Below are elastic constant C44, Young's modulus and longitudinal speed of sound of 8 crystals of space group I4/m, calculated with r2SCAN using the unnamed plane-wave code. The mean atomic mass is not a calculated result. It follows from the formula.

| crystal | C44 (GPa) | mean atomic mass (u) | Young's modulus (GPa) | longitudinal speed of sound (km/s) |
|---|---|---|---|---|
| Co4W | 171.3 | 83.91 | 275 | 5.637 |
| Ni4W | 157.6 | 83.72 | 280 | 5.740 |
| CrPt4 | 80.4 | 166.46 | 193 | 4.216 |
| Hf5Se4 | 69.5 | 134.26 | 129 | 3.926 |
| CrPd4 | 64.9 | 95.54 | 126 | 4.638 |
| Ti5Se4 | 62.2 | 61.69 | 115 | 5.162 |
| Zr5Se4 | 53.3 | 85.78 | 91 | 4.500 |
| Au4W | 32.2 | 194.34 | 89 | 3.483 |

On the whole, Young's modulus follows elastic constant C44: where the elastic constant C44 is higher, the Young's modulus tends to be higher. Co4W and Ni4W go against this: Co4W has the higher elastic constant C44 of the two (171.3 GPa against 157.6 GPa), yet its Young's modulus is lower, 275 GPa against 280 GPa. The Young's modulus changes without a fixed direction along Ti5Se4 115 GPa, Zr5Se4 91 GPa, Hf5Se4 129 GPa, in which a single element moves down its group. Averaged over the 3 crystals that contain tungsten, the Young's modulus is 215 GPa. The remaining crystals average 131 GPa.